## Films with (100) faces: calculated surface energy and electron affinity

For 12 films with (100) faces, the table gives the surface energy and electron affinity as we calculate them with r2SCAN, using the unnamed plane-wave code.

```
crystal           crystal structure    film  surface energy (J/m²)  electron affinity (eV)
ZrTiO4(100)                    Pmma   3.9 Å                  0.782                   4.113
Na4MgTe2Cl2(100)             I4/mmm  11.8 Å                  0.160                   2.355
TaVO5(100)                   Pmn2_1   9.4 Å                  0.729                   4.903
RhP2(100)                    P2_1/c  10.6 Å                  1.191                   5.251
AlGa2N3(100)                   Imm2   9.5 Å                  2.195                   3.538
Mg2SnO4(100)                   Pbam  10.4 Å                  1.782                   4.382
MgZn2Te3(100)                  Imm2  10.9 Å                  0.330                   3.188
Sc4AlN5(100)                   C2/m  18.0 Å                  3.730                   2.951
Sr2TiO4(100)                 I4/mmm   5.8 Å                  1.230                   1.690
Ba2HfSe4(100)                I4/mmm  10.2 Å                  0.401                   3.161
BaCdPF(100)                  P4/nmm  13.1 Å                  0.730                   2.273
Mg2InCuS4(100)                I-42m  14.0 Å                  1.238                   3.728
```

The electron affinity is largest for RhP2(100), at 5.251 eV, and smallest for Sr2TiO4(100), at 1.690 eV. In this table, electron affinity and surface energy show no clear relation.